### Table of maximum atomic spin moment and maximum gap near the Fermi level: point defects in crystals that contain nitrogen

Below are maximum atomic spin moment and maximum gap near the Fermi level for 6 point defects in crystals that contain nitrogen. The values come from PBE+D4 calculations run in CP2K 2026.2. The crystal structures were relaxed beforehand with PBEsol.

```
crystal  crystal structure                                                                defect  max. spin moment of an atom (μB)  max. gap near the Fermi level (eV)
GaAlN2                P3m1            Ga-on-N antisite (next to 3 Al and 1 Ga), cell of 36 atoms                               1.4                                1.18
AlN               wurtzite  C-doped, +0.75% biaxial strain in the (0001) plane, cell of 36 atoms                               0.6                                3.51
Si3C3N8                 Pm                             N vacancy (site 4 of 8), cell of 41 atoms                               0.5                                0.40
MgSiN2               I-42d                                           N vacancy, cell of 31 atoms                               0.4                                1.84
ZnSiN2                 R3m                     7.14% C, −1.2% biaxial strain in the (0001) plane                               0.4                                0.47
Si3N4                 P31c                             N vacancy (site 4 of 4), cell of 27 atoms                               0.3                                2.80
```

No clear link between maximum atomic spin moment and maximum gap near the Fermi level appears here. 1.4 μB for the Ga-on-N antisite in GaAlN2 is the largest maximum atomic spin moment listed. The smallest is 0.3 μB, for the N vacancy in Si3N4.